Calculated values: maximum shift of a host atom and outward shift of the neighbours of point defects in crystals that contain silicon

Each of the 15 point defects in crystals that contain silicon below is given with its maximum shift of a host atom and outward shift of the neighbours. These were calculated with Tersoff in LAMMPS 22 Jul 2025.

| crystal | crystal structure | defect | max. shift of a host atom (Å) | mean outward shift of neighbours (Å) |
|---|---|---|---|---|
| Si3C | Fmm2 | C vacancy, cell of 31 atoms | 1.173 | -0.170 |
| SiGe15 | P3m1 | Ge vacancy (site 2 of 15), cell of 47 atoms | 2.579 | -0.634 |
| SiGe11 | P3m1 | Ge vacancy (site 6 of 11), cell of 47 atoms | 0.163 | 0.152 |
| Si3Ge5 | P-42m | Ge vacancy (next to 4 Ge), −1% biaxial strain in the (001) plane, cell of 31 atoms | 0.137 | 0.136 |
| Si7Ge | R3 | Si vacancy (site 3 of 3), cell of 31 atoms | 1.109 | -0.386 |
| Si15Ge | P3m1 | Si vacancy (site 12 of 15), cell of 47 atoms | 0.255 | 0.140 |
| SiGe | Pm | Si vacancy (site 4 of 4), cell of 31 atoms | 0.225 | 0.174 |
| Si5Ge2 | Cm | Si vacancy (site 8 of 10), cell of 27 atoms | 0.590 | -0.119 |
| SiO2 | I-4 | O vacancy (site 2 of 2), cell of 35 atoms | 0.948 | -0.321 |
| Si5Ge3 | C2/c | Ge-on-Si antisite (site 3 of 3), cell of 32 atoms | 0.035 | 0.033 |
| SiC | Imm2 | C vacancy, +2.25% biaxial strain in the (110) plane, cell of 31 atoms | 0.262 | 0.230 |
| SiGe3 | P2_1/m | Ge vacancy (site 3 of 3), cell of 31 atoms | 0.111 | 0.087 |
| Si3Ge | P3m1 | Ge vacancy (site 3 of 4), cell of 47 atoms | 1.843 | -0.585 |
| Si5Ge | C2/m | Ge vacancy, cell of 35 atoms | 0.233 | 0.188 |
| Si5C | I-4m2 | Si vacancy (site 2 of 3), cell of 53 atoms | 0.452 | -0.350 |

Crystals with a larger maximum shift of a host atom mostly have a smaller outward shift of the neighbours. An exception is the C vacancy in SiC. It has a larger maximum shift of a host atom than the Ge-on-Si antisite in Si5Ge3 (0.262 Å and 0.035 Å), yet a larger outward shift of the neighbours (0.230 Å and 0.033 Å).

The Ge vacancy in Si5Ge against the Ge vacancy in SiGe3 is a further exception. For the Ge vacancy in Si5Ge the maximum shift of a host atom is 0.233 Å, for the Ge vacancy in SiGe3 it is 0.111 Å, so the Ge vacancy in Si5Ge has the larger maximum shift of a host atom. The outward shift of the neighbours of the Ge vacancy in Si5Ge is 0.188 Å, which is larger than 0.087 Å. The outward shift of the neighbours is largest for the C vacancy in SiC (0.230 Å) and smallest for the Ge vacancy in SiGe15 (-0.634 Å).